Calculated with PBE in CP2K, the densities of states near the Fermi level of 12 crystals that contain silicon are listed here. Relaxation of the structures was done earlier, with PBEsol. The mean atomic mass column follows directly from each formula.

\begin{tabular}{lrrr}
\hline
crystal & structure & DOS within 0.2 eV of the Fermi level (states/eV per atom) & mean atomic mass (u) \\
\hline
Si3C2 & Cm & 0.114 & 21.66 \\
Ni2RuSi6 & P-3m1 & 0.250 & 43.00 \\
HfTi3Si4 & Pm & 0.282 & 54.30 \\
AlCo2Si2 & P-3m1 & 0.296 & 40.20 \\
CoNiRuSi6 & I4mm & 0.351 & 43.02 \\
TiWSi2 & Imm2 & 0.357 & 71.97 \\
TiSi2 & Fddd & 0.361 & 34.68 \\
Hf2SiSn & P2\_1/m & 0.380 & 125.94 \\
Hf2SiC & Pmn2\_1 & 0.441 & 99.27 \\
FePt3Si4 & R3 & 0.445 & 94.18 \\
Ir4SiGe & P-6m2 & 0.487 & 144.93 \\
Ti3NbSi4 & Pmmm & 0.575 & 43.61 \\
\hline
\end{tabular}

- Ti3NbSi4 has the highest density of states near the Fermi level in the table, 0.575 states/eV per atom. The lowest belongs to Si3C2, with 0.114 states/eV per atom.
- Broadly, mean atomic mass rises with density of states near the Fermi level.
- An exception is TiSi2. Its density of states near the Fermi level, 0.361 states/eV per atom, is higher than that of HfTi3Si4, 0.282 states/eV per atom, but its mean atomic mass, 34.68 u, is lower than the 54.30 u of HfTi3Si4.
- Mean atomic mass values of 43.61 u for Ti3NbSi4 and 125.94 u for Hf2SiSn give another exception: the mean atomic mass of Ti3NbSi4 is lower, although its density of states near the Fermi level is higher (0.575 states/eV per atom against 0.380 states/eV per atom).